Below are 10 crystals of space group P6/mmm. For each, the table gives Fermi velocity and c-axis Drude plasma energy, calculated with PBEsol in VASP.

| crystal | mean Fermi velocity (×10⁵ m/s) | c-axis Drude plasma energy (eV) |
|---|---|---|
| TlBi2 | 10.748 | 8.695 |
| Li2Pd | 8.368 | 8.025 |
| Li2Pt | 8.015 | 8.507 |
| InCu2 | 11.103 | 7.214 |
| VB2 | 5.011 | 6.697 |
| NaCu2 | 10.113 | 4.978 |
| VAl2 | 2.405 | 3.791 |
| Cu2W | 2.738 | 5.900 |
| VGa2 | 2.801 | 4.415 |
| CrAl2 | 2.539 | 3.049 |

As a rule, a higher c-axis Drude plasma energy goes with a higher Fermi velocity. Some crystals may not follow it. Li2Pt goes against this. Its c-axis Drude plasma energy is higher than that of InCu2, 8.507 eV against 7.214 eV. Yet its Fermi velocity is lower: 8.015 ×10⁵ m/s against 11.103 ×10⁵ m/s. VB2 and NaCu2 also break the pattern. VB2 has the higher c-axis Drude plasma energy, 6.697 eV against 4.978 eV. Yet its Fermi velocity is lower: 5.011 ×10⁵ m/s against 10.113 ×10⁵ m/s. Of all the crystals here, InCu2 has the highest Fermi velocity. Its value is 11.103 ×10⁵ m/s. The lowest Fermi velocity is that of VAl2, 2.405 ×10⁵ m/s.